Electron affinity, band gap and ionisation energy for films with (0001) faces

For a first look at films with (0001) faces, the table shows the electron affinity, band gap and ionisation energy of 9 of them, as calculated with LDA in CP2K. A different method, PBEsol, was used earlier to relax the crystal structures.

| crystal | crystal structure | film | electron affinity (eV) | band gap (eV) | ionisation energy (eV) |
|---|---|---|---|---|---|
| Sc2O3(0001) | P-3m1 | 16.6 Å | 3.732 | 3.6 | 7.4 |
| AlGaO3(0001) | R-3 | 13.3 Å | 3.323 | 3.7 | 7.0 |
| In2S3(0001) | R-3c | 8.8 Å | 5.332 | 1.6 | 7.0 |
| GaInO3(0001) | R-3 | 18.8 Å | 5.056 | 1.6 | 6.7 |
| Si3N4(0001) | P6_3/m | 5.8 Å | 4.146 | 2.5 | 6.6 |
| Ge3N4(0001) | P6_3/m | 6.2 Å | 5.257 | 1.2 | 6.5 |
| InCu3O2(0001) | R-3m | 6.5 Å | 4.194 | 1.0 | 5.2 |
| Y2O3(0001) | R-3c | 14.9 Å | 1.296 | 2.5 | 3.8 |
| K3Sb(0001) | P6_3/mmc | 21.4 Å | 2.116 | 0.4 | 2.6 |

Of all the crystals in the table, AlGaO3(0001) has the largest band gap, 3.7 eV, and K3Sb(0001) has the smallest, 0.4 eV. As a general tendency, the band gap is larger where the ionisation energy is higher. The trend is not followed by In2S3(0001) and Si3N4(0001). The ionisation energy of In2S3(0001) is higher (7.0 eV, against 6.6 eV for Si3N4(0001)), while the band gap of In2S3(0001), at 1.6 eV, is smaller than the 2.5 eV of Si3N4(0001). If you take only the 5 crystals that contain oxygen, their band gap averages 2.5 eV, compared with 1.4 eV for the rest.